Here we have 18 crystals that contain magnesium, and the table gives their density and mean nearest-neighbour distance as we calculate them with PET-MAD-S 1.6 in UPET. One column is not a calculated result: the mean atomic mass, which we read off the formula.

| crystal | structure | density (g/cm³) | mean nearest-neighbour distance (Å) | mean atomic mass (u) |
|---|---|---|---|---|
| MgBi | NiAs type | 7.0 | 3.0394 | 116.64 |
| MgZnTl2H6 | Fm-3m | 6.8 | 2.0938 | 50.45 |
| LiMgHg | half-Heusler | 6.1 | 2.7298 | 77.28 |
| MgWO4 | I4_1/amd | 6.0 | 1.8200 | 45.36 |
| MgZn3O4 | Pm | 5.0 | 1.9674 | 35.56 |
| Mg5Te3Se2 | C2/m | 4.6 | 2.7855 | 66.23 |
| MgCdF4 | Cmmm | 4.5 | 2.0318 | 35.45 |
| Mg5HgTe3S3 | P3m1 | 3.9 | 2.5827 | 66.76 |
| Mg3SbAs | C2/m | 3.8 | 2.7215 | 53.92 |
| Mg4TeSe3 | Cm | 3.4 | 2.6069 | 57.72 |
| Y2MgGeS6 | P-6m2 | 3.3 | 2.5158 | 46.71 |
| Mg3Zn3SeS5 | P3m1 | 3.3 | 2.3906 | 42.36 |
| Mg2Zn3S5 | R3m | 3.2 | 2.3604 | 40.51 |
| MgSiN2 | Pna2_1 | 3.1 | 1.8231 | 20.10 |
| Mg3Br4F2 | I4/mmm | 3.1 | 2.2629 | 47.84 |
| MgN2 | I4/mmm | 2.9 | 1.5108 | 17.44 |
| CaMg3S4 | Pm-3m | 2.6 | 2.6748 | 30.15 |
| Mg3P2 | Pn-3m | 2.1 | 2.5939 | 26.97 |

The density runs from 2.1 g/cm³ for Mg3P2 up to 7.0 g/cm³ for MgBi. Mean atomic mass and density tend to move together here: a higher mean atomic mass usually comes with a higher density. Not every pair follows it. Mg3Br4F2 has a mean atomic mass of 47.84 u and MgCdF4 one of 35.45 u, but the density of Mg3Br4F2 is 3.1 g/cm³, which is lower than the 4.5 g/cm³ of MgCdF4. The volume per atom settles it: 25.37 Å³ for Mg3Br4F2 and 13.04 Å³ for MgCdF4. Density divides the mean atomic mass by that volume, so even with heavier atoms, Mg3Br4F2 ends up the less dense of the two.